Overview of the calculated volumes per atom of crystals that contain ruthenium

The table reports volumes per atom for 11 crystals that contain ruthenium. These values were not measured but calculated, with PBEsol in the unnamed plane-wave code. The mean atomic mass listed in the table is obtained from the formula alone, not from the calculations.

```
crystal            structure  volume per atom (Å³)  mean atomic mass (u)
RuO2                  rutile                 10.28                  44.4
SrRuO3                I4/mcm                 11.88                  47.3
Cr3Ru                  Pm-3n                 11.95                  64.3
BaRuO3      cubic perovskite                 12.56                  57.3
Ru2Si                   Pnma                 12.86                  76.7
Al5Ru3                  Pmmm                 13.57                  54.8
Al2Ru                 I4/mmm                 13.68                  51.7
SrRu3             Cu3Au type                 16.68                  97.7
SrRu3                   Pmm2                 16.68                  97.7
LaAl2Ru2Si            P4/mmm                 18.75                  70.5
RuBr3               P6_3/mcm                 26.77                  85.2
```

In most cases, the volume per atom is larger where the mean atomic mass is higher. An exception to this tendency is provided by Cr3Ru and Al2Ru: Cr3Ru has the higher mean atomic mass of the two (64.3 u against 51.7 u), yet its volume per atom (11.95 Å³) is smaller than that of Al2Ru (13.68 Å³). The volume per atom is largest for RuBr3 (26.77 Å³) and smallest for RuO2 (10.28 Å³). A mean volume per atom of 11.57 Å³ is obtained for the 3 crystals that contain oxygen, and one of 16.37 Å³ for the rest.